## Calculated mean nearest-neighbour distance and density for crystals of three elements

The table below lists mean nearest-neighbour distance and density for 6 crystals of three elements, calculated with SCAN in VASP. Unlike the other columns, the mean atomic mass was not calculated but derived from the formula.

```
crystal           mean nearest-neighbour distance (Å)  density (g/cm³)  mean atomic mass (u)
Cd3Se2S (P3m1)                                  2.592             5.32                  87.9
GaIn2As3 (I-4m2)                                2.556             5.51                  87.4
NbNi6Mo (Pmm2)                                  2.470             9.63                  67.6
TiNiSi4 (P2/c)                                  2.389             4.61                  36.5
ScGaN2 (P4/mmm)                                 2.191             5.61                  35.7
TaMoO4 (P2_1/c)                                 1.981             8.34                  56.8
```

As a tendency, the crystals whose mean nearest-neighbour distance is larger also show a higher mean atomic mass. Against the tendency, TiNiSi4 shows a larger mean nearest-neighbour distance than TaMoO4 (2.389 Å against 1.981 Å) together with a lower mean atomic mass (36.5 u against 56.8 u). The mean nearest-neighbour distance ranges from 1.981 Å for TaMoO4 to 2.592 Å for Cd3Se2S.